We report the density of states near the Fermi level and work function of 12 single layers that contain selenium, calculated at the PBE level with GPAW 26.7.0. All structures had previously been relaxed at the PBEsol level.

| crystal | DOS within 0.2 eV of the Fermi level (states/eV per atom) | work function (eV) |
|---|---|---|
| ReMoSe4 | 0.43 | 4.265 |
| ReMoSe2S2 | 0.45 | 4.407 |
| FeRuSeC | 0.84 | 4.634 |
| Ga2Te2Se | 0.37 | 4.841 |
| WMo3Se12 | 0.40 | 4.966 |
| ZrHfNb2Se8 | 0.44 | 5.020 |
| MoSnSe4 | 0.56 | 5.191 |
| NbSnSe4 | 0.43 | 5.314 |
| TiSnSe4 | 0.20 | 5.668 |
| HfGe3Se6S2 | 0.26 | 5.704 |
| Zr2Sn2Se7S | 0.19 | 5.767 |
| HfSnSe4 | 0.19 | 5.811 |

Where the work function is larger, the density of states near the Fermi level is usually lower. An exception is MoSnSe4, whose work function of 5.191 eV exceeds that of ReMoSe4 (4.265 eV), yet whose density of states near the Fermi level (0.56 states/eV per atom) is higher than that of ReMoSe4 (0.43 states/eV per atom).